## Computed lattice parameter c, density of states near the Fermi level and density for crystals of space group Pm that contain silicon

Using VASP and LAK, we obtained the lattice parameter c, density of states near the Fermi level and density of 15 crystals of space group Pm that contain silicon, listed in the table that follows. We include the mean atomic mass for reference. It is obtained from the formula, not computed.

\begin{tabular}{lrrrr}
\hline
crystal & c (Å) & DOS within 0.2 eV of the Fermi level (states/eV per atom) & mean atomic mass (u) & density (g/cm³) \\
\hline
Ti2NbNi2Si3 & 7.188 & 0.783 & 48.79 & 5.6 \\
Zr3HfSi2Ge2 & 7.086 & 0.204 & 81.70 & 7.3 \\
Zr3NbSi2Ge2 & 7.028 & 0.409 & 71.00 & 6.5 \\
Zr3TaSi2Ge2 & 6.985 & 0.407 & 82.01 & 7.6 \\
ZrTiSiGe & 6.921 & 0.258 & 59.95 & 5.8 \\
ZrTi3Si4 & 6.693 & 0.276 & 43.40 & 4.6 \\
ZrTa3Si4 & 6.613 & 0.450 & 93.30 & 9.7 \\
ZrCoPt2Si4 & 6.397 & 0.307 & 81.58 & 8.9 \\
TiPt3Si4 & 6.267 & 0.483 & 93.18 & 9.9 \\
TiCoPt2Si4 & 6.224 & 0.269 & 76.16 & 8.6 \\
PdPtIr2Si4 & 6.126 & 0.158 & 99.78 & 11.1 \\
PdPt3Si4 & 6.066 & 0.238 & 100.50 & 10.8 \\
CoPd2PtSi4 & 6.040 & 0.245 & 72.40 & 8.4 \\
NiPtIr2Si4 & 6.037 & 0.227 & 93.82 & 11.0 \\
NiPt3Si4 & 5.972 & 0.262 & 94.53 & 10.8 \\
\hline
\end{tabular}

As a rule, though not a strict one, the density decreases as the lattice parameter c increases. Zr3HfSi2Ge2 and ZrTi3Si4 run against this pattern. Zr3HfSi2Ge2 has the larger lattice parameter c (7.086 Å vs. 6.693 Å), and still its density, 7.3 g/cm³, is higher than the 4.6 g/cm³ found for ZrTi3Si4. The lattice parameter c is largest for Ti2NbNi2Si3 (7.188 Å) and smallest for NiPt3Si4 (5.972 Å). Averaged over the 8 crystals that contain platinum, the lattice parameter c is 6.141 Å. For the remaining crystals it is 6.931 Å.